### Elastic constant C11, volume per atom and elastic constant C13 for crystals that contain nitrogen

We calculated the elastic constant C11, volume per atom and elastic constant C13 of 14 crystals that contain nitrogen at the MACE-MPA-0 level with MACE. The values are listed in the table below.

| crystal | structure | C11 (GPa) | volume per atom (Å³) | C13 (GPa) |
|---|---|---|---|---|
| TaW2N3 | P-62m | 716 | 10.12 | 290.82 |
| W2N | P-31m | 378 | 12.54 | 250.01 |
| HfTi2Ta2N5 | R3m | 389 | 10.50 | 238.26 |
| RuMo3N4 | P-6m2 | 518 | 9.88 | 230.76 |
| Hf3W2N5 | R-3m | 435 | 11.15 | 219.18 |
| Zr5NbN6 | P-3m1 | 403 | 12.02 | 197.98 |
| VWN2 | P4/mmm | 418 | 9.32 | 153.90 |
| MnFe3N | P4/mmm | 319 | 10.56 | 126.39 |
| ZrHfCN | P4/mmm | 538 | 12.24 | 126.34 |
| Sc3NO3 | R-3m | 234 | 12.59 | 105.10 |
| YSc4InN6 | P4mm | 371 | 12.41 | 104.74 |
| ZrHfN2O | I4mm | 148 | 17.84 | 101.25 |
| Sc2AlGa3P5N | P31m | 83 | 20.63 | 60.95 |
| Ba3CaN2O | P4/mmm | 74 | 24.86 | 37.80 |

Crystals with a higher elastic constant C11 generally have a smaller volume per atom, although the trend is not without exceptions. A comparison of ZrHfCN and HfTi2Ta2N5 runs against this tendency. ZrHfCN has the higher elastic constant C11 of the two (538 GPa against 389 GPa), while its volume per atom (12.24 Å³) is larger than that of HfTi2Ta2N5 (10.50 Å³). The 3 crystals that contain oxygen have a mean volume per atom of 18.43 Å³, compared with 11.94 Å³ for the remainder.